## Point defects in crystals that contain germanium: gap between filled and empty levels and maximum shift of a host atom from calculation

VASP calculations at the r2SCAN level supplied the gap between filled and empty levels and maximum shift of a host atom of the 15 point defects in crystals that contain germanium collected here.

| crystal | crystal structure | defect | gap between filled and empty levels (eV) | max. shift of a host atom (Å) |
|---|---|---|---|---|
| Si7Ge | I-42m | Si vacancy (site 3 of 3), cell of 31 atoms | 0.0 | 0.11 |
| Mg2Ge | antifluorite | Mg vacancy, cell of 23 atoms | 0.0 | 0.13 |
| SiGeO4 | C222_1 | Si-on-Ge antisite, cell of 24 atoms | 5.3 | 0.14 |
| GeSnTeSe | R3m | Se vacancy, cell of 27 atoms | 0.1 | 0.18 |
| ZrHfGe2O8 | I-4 | Hf-on-Ge antisite (site 2 of 2), cell of 24 atoms | 4.8 | 0.18 |
| Si9Ge | Cm | Si vacancy (site 9 of 9), cell of 29 atoms | 0.0 | 0.21 |
| Si3Ge | Pm | Si vacancy (site 3 of 9), cell of 23 atoms | 0.0 | 0.23 |
| Ru4Si3Ge | R3 | Ru-on-Ge antisite, cell of 32 atoms | 0.0 | 0.24 |
| SiGe2 | C2/m | Ge vacancy (site 2 of 4), cell of 23 atoms | 0.0 | 0.28 |
| Ge7Te6Se | R3 | Ge-on-Te antisite (site 2 of 2), cell of 28 atoms | 0.0 | 0.31 |
| SiGe | I-4m2 | Ge vacancy (next to 4 Ge), cell of 29 atoms | 0.0 | 0.41 |
| Si13Ge3 | R3m | Ge vacancy (site 3 of 3), cell of 31 atoms | 0.0 | 0.43 |
| Ge5Sn | Cm | Sn vacancy (site 1 of 2), cell of 35 atoms | 0.0 | 0.57 |
| RuGeS | Pmn2_1 | S interstitial, cell of 25 atoms | 0.2 | 1.17 |
| Si2Ge | Pm | Ge interstitial, cell of 25 atoms | 0.0 | 1.30 |

Across the table, maximum shifts of a host atom run from 0.11 Å for the Si vacancy in Si7Ge to 1.30 Å for the Ge interstitial in Si2Ge. There is no obvious trend linking gap between filled and empty levels to maximum shift of a host atom among these crystals.